For 8 crystals of three elements, the table shows band gap, effective electron mass and mean nearest-neighbour distance. These are results of r2SCAN+D3(BJ) calculations run in GPAW.

| crystal | band gap (eV) | electron mass (mₑ) | mean nearest-neighbour distance (Å) |
|---|---|---|---|
| HfSnCl8 (P2) | 2.941 | 2.8 | 2.380 |
| MoTeSe (P-3m1) | 0.576 | 0.6 | 2.595 |
| Ga2TeSe (Cm) | 1.455 | 0.2 | 2.483 |
| WMoSe4 (Pmma) | 0.978 | 0.7 | 2.524 |
| LiAlO2 (R-3m) | 7.475 | 0.5 | 1.957 |
| GaInO3 (R3c) | 2.430 | 0.2 | 1.987 |
| WSeS (P-3m1) | 0.971 | 0.5 | 2.448 |
| MgSn3O4 (I4mm) | 1.556 | 0.3 | 2.072 |

The band gap ranges from 0.576 eV for MoTeSe to 7.475 eV for LiAlO2. A larger mean nearest-neighbour distance tends to go with a smaller band gap, though not in every case. HfSnCl8 and GaInO3 are an exception. The mean nearest-neighbour distance of HfSnCl8, 2.380 Å, exceeds that of GaInO3, 1.987 Å, yet the band gap of HfSnCl8 is larger: 2.941 eV against 2.430 eV. The 4 crystals that contain selenium have a mean band gap of 0.995 eV. The others average 3.600 eV.